We ran MACE-MPA-0 calculations in MACE 0.3.16 for 14 crystals of three elements, and the table gives their volume per atom, maximum zone-centre phonon frequency without LO shift and minimum optical phonon frequency.

```
crystal           volume per atom (Å³)  max. phonon at Γ, no LO shift (cm⁻¹)  min. optical phonon at Γ (cm⁻¹)
TiSnN2 (R-3m)                    12.93                                470.14                           -231.9
W3MoO12 (P4)                     14.38                               1022.42                           -100.5
MgCdSe2 (P3m1)                   28.74                                250.95                             46.8
AlIn2Sb3 (Imm2)                  33.83                                291.23                             46.9
AlCu2Sn3 (Fmm2)                  19.89                                149.62                             51.0
Sn4SeS7 (R3m)                    24.33                                309.63                             56.2
TaVO4 (P2_1/c)                   11.54                                823.88                             73.1
CrMo2N3 (R32)                     9.42                                596.88                             82.8
SiSn2N4 (spinel)                 11.58                                707.52                             90.0
VWO4 (P2_1/c)                    11.66                                647.49                             93.8
Al2CoCu (Cmme)                   12.37                                471.10                            108.5
TiNbAl2 (Cmmm)                   16.47                                285.66                            118.8
Hf3Ti2C5 (Immm)                  11.73                                643.04                            125.9
TiNb2Re (P2/m)                   16.79                                248.64                            140.7
```

The volume per atom ranges from 9.42 Å³ for CrMo2N3 up to 33.83 Å³ for AlIn2Sb3. Crystals with a higher maximum zone-centre phonon frequency without LO shift mostly have a smaller volume per atom. An exception appears with W3MoO12 (maximum zone-centre phonon frequency without LO shift 1022.42 cm⁻¹, volume per atom 14.38 Å³) and CrMo2N3 (maximum zone-centre phonon frequency without LO shift 596.88 cm⁻¹, volume per atom 9.42 Å³): the crystal with the higher maximum zone-centre phonon frequency without LO shift, W3MoO12, has the larger volume per atom. Compare MgCdSe2 and TiNb2Re. Their maximum zone-centre phonon frequencies without LO shift are nearly equal (250.95 cm⁻¹ against 248.64 cm⁻¹), yet the volume per atom of MgCdSe2 is 28.74 Å³ and that of TiNb2Re is 16.79 Å³.

Negative values in the phonon table should be read as imaginary frequencies. If one appears, the structure as set up here is not stable.